**Outward shift of the neighbours, gap between filled and empty levels and defect formation energy of point defects in crystals that contain cadmium**

None of the values below were measured. The outward shift of the neighbours, gap between filled and empty levels and defect formation energy of these 9 point defects in crystals that contain cadmium were calculated with r2SCAN in the unnamed code.

```
crystal      crystal structure                                                                 defect  mean outward shift of neighbours (Å)  gap between filled and empty levels (eV)  defect formation energy (eV)
Na2SrCdSb2              Pmc2_1                                    Cd-on-Sr antisite, cell of 24 atoms                                 -0.02                                      0.59                           2.7
CdO                   P4_2/mnm                                            O vacancy, cell of 31 atoms                                 -0.22                                      1.26                           2.7
Cd2SnO4                   Pbam                              O vacancy (5-fold site), cell of 27 atoms                                 -0.05                                      0.29                           3.9
ZnCd3HgSe5                  Cm                             Se vacancy (site 6 of 6), cell of 39 atoms                                 -0.41                                      1.32                           1.9
Cd3Cu2Sn3O8                 C2                    O vacancy (next to 1 Cu and 1 Sn), cell of 31 atoms                                 -0.34                                      0.58                           3.3
ZnCd2Hg2S5                  Cm                      Cd-on-Hg antisite (site 1 of 2), cell of 50 atoms                                 -0.02                                      0.93                          -1.2
Cr2CdS4                 spinel                                           Cr vacancy, cell of 27 atoms                                  0.13                                      0.00                           5.6
Zn3CdO4                   P3m1                      Zn-on-Cd antisite (site 2 of 2), cell of 48 atoms                                 -0.19                                      0.59                          -1.2
ZnCdO2                      Cm  Cd vacancy, +3% biaxial strain in the (10-10) plane, cell of 35 atoms                                  0.15                                      0.00                           5.1
```

Where the defect formation energy is higher, the gap between filled and empty levels is mostly smaller. The O vacancy in CdO and the Zn-on-Cd antisite in Zn3CdO4 go against this tendency. The O vacancy in CdO has the higher defect formation energy (2.7 eV against -1.2 eV), yet its gap between filled and empty levels is larger than that of the Zn-on-Cd antisite in Zn3CdO4: 1.26 eV compared with 0.59 eV.

Energies of the defects, all neutral, are given for atoms exchanged with the pure elements.